For 16 crystals of three elements, the density, elastic constant C13, longitudinal speed of sound and Debye temperature given below were calculated with MACE-MPA-0 using MACE.

```
crystal,density (g/cm³),C13 (GPa),longitudinal speed of sound (km/s),elastic Debye temperature (K)
VSi2B (R3m),4.12,129.39,6.944,450.3
Si3Ge5C2 (R3m),4.42,46.42,5.261,351.7
TiAl2Co (R3m),4.62,80.87,5.396,277.7
Ba3AlO5 (I4/mcm),5.41,49.72,4.077,227.6
ZnCoTe2 (P3m1),5.89,24.23,3.155,175.5
Ga2BiAs (P3m1),6.14,28.14,3.247,180.2
LiNiSn2 (P-3m1),6.15,22.20,3.259,223.1
Cd3Se2S (P-3m1),6.42,44.66,3.903,242.4
CdHg2Se3 (P3m1),6.73,25.70,2.890,147.8
LuYCu6 (R-3m),7.89,53.06,3.857,247.4
Ga2Ni6B (P-62m),8.50,143.38,5.577,430.8
NiAuSn2 (P-31m),9.89,54.70,3.556,208.7
TiCu2W (P4/mmm),10.43,120.16,4.660,321.4
In3Pd8Sn (P-6m2),10.52,64.44,3.803,198.0
In2Ni3Au (P-3m1),11.08,79.92,4.076,247.8
InPt2Ir (P4/mmm),17.81,172.75,4.116,263.7
```

Where the elastic constant C13 is higher, the longitudinal speed of sound is usually higher too. Take In3Pd8Sn and Si3Ge5C2. The elastic constant C13 of In3Pd8Sn is higher, 64.44 GPa against 46.42 GPa, but its longitudinal speed of sound, 3.803 km/s, is lower than that of Si3Ge5C2, 5.261 km/s.